Films with (11-20) faces, calculated electron affinity and band gap

For 11 films with (11-20) faces, the table lists electron affinity and band gap as calculated at the PBE+D3(BJ) level in CP2K. I took the structures from an earlier relaxation at the PBEsol level.

```
crystal	crystal structure	film	electron affinity (eV)	band gap (eV)
NaSbTeSe(11-20)	R3m	6.3 Å	4.0	0.63
GaAs(11-20)	wurtzite	12.0 Å	3.7	1.18
GaAlN2(11-20)	P3m1	9.4 Å	3.5	2.40
In2SbAs(11-20)	P3m1	4.4 Å	3.6	1.55
HgZnTe2(11-20)	R3m	8.9 Å	3.9	1.14
AlGaInAs3(11-20)	P3m1	6.2 Å	4.6	0.35
MgZnO2(11-20)	R3m	9.7 Å	3.7	1.89
ZnCdHgTe3(11-20)	P3m1	9.0 Å	3.6	1.42
Si2GeC(11-20)	P3m1	3.4 Å	4.4	0.58
Hg2TeSe(11-20)	P3m1	11.2 Å	4.4	0.67
GaIn2As3(11-20)	P3m1	8.4 Å	3.8	1.00
```

Where the band gap is larger, the electron affinity tends to be smaller. The tendency does not hold for MgZnO2(11-20) and ZnCdHgTe3(11-20). Although MgZnO2(11-20) has the larger band gap, 1.89 eV compared with 1.42 eV, its electron affinity of 3.7 eV is larger than the 3.6 eV of ZnCdHgTe3(11-20). GaAlN2(11-20) has the largest band gap in the table, at 2.40 eV, and AlGaInAs3(11-20) the smallest, at 0.35 eV.